**Computed minimum direct gap, density and refractive index of crystals of three elements**

Calculations with PBE in VASP supplied the minimum direct gap, density and refractive index of the 6 crystals of three elements shown in the table.

```json
[
  {"crystal": "K2CO3", "structure": "C2/c", "minimum direct gap (eV)": 3.752, "density (g/cm³)": 2.312, "long-wavelength refractive index": 1.52},
  {"crystal": "Li3PO4", "structure": "Pmn2_1", "minimum direct gap (eV)": 6.020, "density (g/cm³)": 2.421, "long-wavelength refractive index": 1.59},
  {"crystal": "Na3IO", "structure": "Pm-3m", "minimum direct gap (eV)": 1.981, "density (g/cm³)": 3.306, "long-wavelength refractive index": 1.92},
  {"crystal": "Mg3CdSe4", "structure": "P-43m", "minimum direct gap (eV)": 1.930, "density (g/cm³)": 3.772, "long-wavelength refractive index": 2.28},
  {"crystal": "GaInO3", "structure": "P6_3/mmc", "minimum direct gap (eV)": 1.522, "density (g/cm³)": 6.429, "long-wavelength refractive index": 2.16},
  {"crystal": "HfTiO4", "structure": "P-42_1m", "minimum direct gap (eV)": 2.409, "density (g/cm³)": 6.877, "long-wavelength refractive index": 2.47}
]
```

Crystals with a higher density generally have a higher refractive index as well. GaInO3 has a higher density than Mg3CdSe4 (6.429 g/cm³ against 3.772 g/cm³), yet its refractive index is lower, at 2.16 against 2.28. The density ranges from 2.312 g/cm³ for K2CO3 to 6.877 g/cm³ for HfTiO4.